# Crystals that contain sulfur: minimum direct gaps

The values in this table are minimum direct gaps for 10 crystals that contain sulfur, calculated in SIESTA at the vdW-DF-cx level. The atomic positions and cell shapes were taken from a prior rVV10 relaxation. Unlike the other columns, the mean atomic mass does not depend on the calculations. It is given by the formula.

```json
[
  {"crystal": "GeBi2Te2S2", "structure": "R3m", "mean atomic mass (u)": 116, "minimum direct gap (eV)": 0.578},
  {"crystal": "GeSb2Te2S2", "structure": "R3m", "mean atomic mass (u)": 91, "minimum direct gap (eV)": 0.587},
  {"crystal": "GeBi3SbS7", "structure": "P3m1", "mean atomic mass (u)": 87, "minimum direct gap (eV)": 0.521},
  {"crystal": "GeBi2Sb2S7", "structure": "P3m1", "mean atomic mass (u)": 80, "minimum direct gap (eV)": 0.499},
  {"crystal": "GeAs2Te2S2", "structure": "R3m", "mean atomic mass (u)": 77, "minimum direct gap (eV)": 0.455},
  {"crystal": "Sc2GeTe2S2", "structure": "R3m", "mean atomic mass (u)": 69, "minimum direct gap (eV)": 0.889},
  {"crystal": "In3GeSbS7", "structure": "P3m1", "mean atomic mass (u)": 64, "minimum direct gap (eV)": 0.885},
  {"crystal": "Y3GeSbS7", "structure": "P3m1", "mean atomic mass (u)": 57, "minimum direct gap (eV)": 1.205},
  {"crystal": "GeS", "structure": "Pnma", "mean atomic mass (u)": 52, "minimum direct gap (eV)": 1.264},
  {"crystal": "Sc3GeSbS7", "structure": "P3m1", "mean atomic mass (u)": 46, "minimum direct gap (eV)": 1.326}
]
```

Sc3GeSbS7 has the largest minimum direct gap, at 1.326 eV, while GeAs2Te2S2 has the smallest, at 0.455 eV. On the whole, the minimum direct gap goes down as the mean atomic mass goes up: where the mean atomic mass is higher, the minimum direct gap is usually smaller. An example that does not fit is GeBi2Te2S2 against GeAs2Te2S2: 116 u against 77 u in mean atomic mass, but 0.578 eV against 0.455 eV in minimum direct gap, so the minimum direct gap of GeBi2Te2S2 is larger. A similar case is GeSb2Te2S2 against GeBi2Sb2S7. The mean atomic mass of GeSb2Te2S2 is higher (91 u versus 80 u), but its minimum direct gap of 0.587 eV is larger than the 0.499 eV of GeBi2Sb2S7. Along GeAs2Te2S2 0.455 eV, GeSb2Te2S2 0.587 eV, GeBi2Te2S2 0.578 eV, where one element goes down the group, the minimum direct gap is not monotonic.